# Point defects in crystals that contain tin, maximum shift of a host atom, defect formation energy and outward shift of the neighbours

Calculated maximum shift of a host atom, defect formation energy and outward shift of the neighbours for 11 point defects in crystals that contain tin (PBE, GPAW 26.7.0).

| crystal | crystal structure | defect | max. shift of a host atom (Å) | defect formation energy (eV) | mean outward shift of neighbours (Å) |
|---|---|---|---|---|---|
| MgCu2SnTe4 | I-4 | Mg-on-Sn antisite, cell of 32 atoms | 0.084 | −0.6 | 0.0 |
| Si7Sn | P-4m2 | Sn-on-Si antisite (site 2 of 4), cell of 32 atoms | 0.160 | −0.1 | 0.2 |
| SnGeSiC | P3m1 | Si-on-Ge antisite, cell of 36 atoms | 0.034 | −0.1 | 0.0 |
| SiGe2Sn | P-4m2 | Si-on-Ge antisite, cell of 32 atoms | 0.046 | 0.1 | 0.0 |
| Si4SnC5 | P3m1 | C vacancy (site 3 of 5), cell of 29 atoms | 0.163 | 0.2 | −0.1 |
| Ge5Sn3 | P3m1 | Sn-on-Ge antisite (site 3 of 5), cell of 32 atoms | 0.176 | 0.3 | 0.1 |
| Si3Ge2Sn | Imm2 | Ge vacancy (next to 2 Ge and 2 Si), cell of 29 atoms | 2.128 | 1.5 | −0.6 |
| CdCu2SnTe4 | I-42m | Cd vacancy, cell of 31 atoms | 0.217 | 1.5 | −0.2 |
| Si3Ge3SnC | R3m | C-on-Si antisite, cell of 32 atoms | 0.428 | 2.7 | −0.4 |
| Sr2ZrSnO6 | I4/m | Zr-on-Sr antisite, cell of 30 atoms | 0.388 | 4.4 | −0.2 |
| Si5SnC6 | R3 | Si vacancy (site 3 of 3), cell of 23 atoms | 0.241 | 7.6 | 0.2 |

The highest defect formation energy in the table is that of the Si vacancy in Si5SnC6 (7.6 eV), the lowest that of the Mg-on-Sn antisite in MgCu2SnTe4 (−0.6 eV). There is a general tendency here for a higher defect formation energy to go with a larger maximum shift of a host atom. Compare the Si vacancy in Si5SnC6 with the Ge vacancy in Si3Ge2Sn: the Si vacancy in Si5SnC6 has the higher defect formation energy (7.6 eV against 1.5 eV) but the smaller maximum shift of a host atom (0.241 Å against 2.128 Å).

Neutral defects only, with energies taken relative to the pure elements as the source and sink of atoms.